The following table gathers calculated band gaps for 11 crystals that contain selenium. The calculations were performed in Elk at the WC level. The crystal structures had previously been relaxed with PBEsol. The mean atomic mass depends only on the formula and is therefore not a calculated quantity.

\begin{tabular}{lrrr}
\hline
crystal & structure & mean atomic mass (u) & band gap (eV) \\
\hline
Zn2Pb2Te2SeS & P3m1 & 113.92 & 0.52 \\
MgZn3Se4 & P3m1 & 67.04 & 1.37 \\
TaCu3Se2S2 & Cmm2 & 74.21 & 1.65 \\
MgZnSe2 & P3m1 & 61.91 & 1.53 \\
NiTeSe & P3m1 & 88.42 & 0.00 \\
GaInTeSe & P4mm & 97.78 & 0.00 \\
MgZnSeS & R3m & 50.18 & 1.83 \\
Mg2SeS & P4/mmm & 39.91 & 2.17 \\
HgPbSe & P4/nmm & 162.25 & 0.00 \\
Sc2ZrAs2Se2 & Pmmm & 69.85 & 0.00 \\
MgZnSe2 & R3m & 61.91 & 1.53 \\
\hline
\end{tabular}

In most cases, the crystal with the higher mean atomic mass of a given pair is the one with the smaller band gap. Compare Zn2Pb2Te2SeS with Sc2ZrAs2Se2. With 113.92 u against 69.85 u, Zn2Pb2Te2SeS has a higher mean atomic mass, yet its band gap of 0.52 eV is larger than the 0.00 eV of Sc2ZrAs2Se2. Likewise, TaCu3Se2S2 has a higher mean atomic mass than MgZn3Se4 (74.21 u and 67.04 u respectively), but the band gap of TaCu3Se2S2, at 1.65 eV, is larger than that of MgZn3Se4, at 1.37 eV. Those crystals that contain magnesium, 5 in number, average 1.69 eV in band gap, whereas the rest average 0.36 eV. Band gaps calculated with WC are usually smaller than measured ones.